Calculated formation energies of crystals of space group P-3m1

I calculated the formation energies of 16 crystals of space group P-3m1 with PBE, using VASP 6.6.1, and collect the results in the table below. The mean atomic mass follows from the formula and does not depend on the calculations.

```json
[
  {"crystal": "LaSc2BiO6", "mean atomic mass (u)": 53.4, "formation energy (eV/atom)": -2.885},
  {"crystal": "Cs4NbPtF12", "mean atomic mass (u)": 58.2, "formation energy (eV/atom)": -2.616},
  {"crystal": "LiTi2O3", "mean atomic mass (u)": 25.1, "formation energy (eV/atom)": -2.544},
  {"crystal": "Sc5TiN6", "mean atomic mass (u)": 29.7, "formation energy (eV/atom)": -1.888},
  {"crystal": "Na3I2Cl", "mean atomic mass (u)": 59.7, "formation energy (eV/atom)": -1.499},
  {"crystal": "Hf4Al2CN", "mean atomic mass (u)": 99.2, "formation energy (eV/atom)": -0.912},
  {"crystal": "Y3C2I", "mean atomic mass (u)": 69.6, "formation energy (eV/atom)": -0.717},
  {"crystal": "Hf3Mo3Si2C4", "mean atomic mass (u)": 77.3, "formation energy (eV/atom)": -0.511},
  {"crystal": "Sn3SeS2", "mean atomic mass (u)": 83.2, "formation energy (eV/atom)": -0.411},
  {"crystal": "CuAu2Pt3Sn6", "mean atomic mass (u)": 146.2, "formation energy (eV/atom)": -0.350},
  {"crystal": "Pt2Si3", "mean atomic mass (u)": 94.9, "formation energy (eV/atom)": -0.334},
  {"crystal": "TaRuN2", "mean atomic mass (u)": 77.5, "formation energy (eV/atom)": -0.264},
  {"crystal": "Mg2CdSb2", "mean atomic mass (u)": 80.9, "formation energy (eV/atom)": -0.199},
  {"crystal": "In3CuAu2", "mean atomic mass (u)": 133.7, "formation energy (eV/atom)": -0.157},
  {"crystal": "CaLa2Zr", "mean atomic mass (u)": 102.3, "formation energy (eV/atom)": 0.162},
  {"crystal": "MgTl2C2", "mean atomic mass (u)": 91.4, "formation energy (eV/atom)": 1.262}
]
```

Crystals with a higher formation energy tend to have a higher mean atomic mass as well, although the trend is not strict. An exception is TaRuN2: its formation energy of -0.264 eV/atom is higher than that of Hf4Al2CN (-0.912 eV/atom), but its mean atomic mass is lower, 77.5 u compared with 99.2 u. I also find the opposite behaviour for MgTl2C2 and CuAu2Pt3Sn6, where the higher formation energy belongs to MgTl2C2 (1.262 eV/atom, compared with -0.350 eV/atom for CuAu2Pt3Sn6) but the mean atomic mass of MgTl2C2, 91.4 u, is lower than the 146.2 u obtained for CuAu2Pt3Sn6.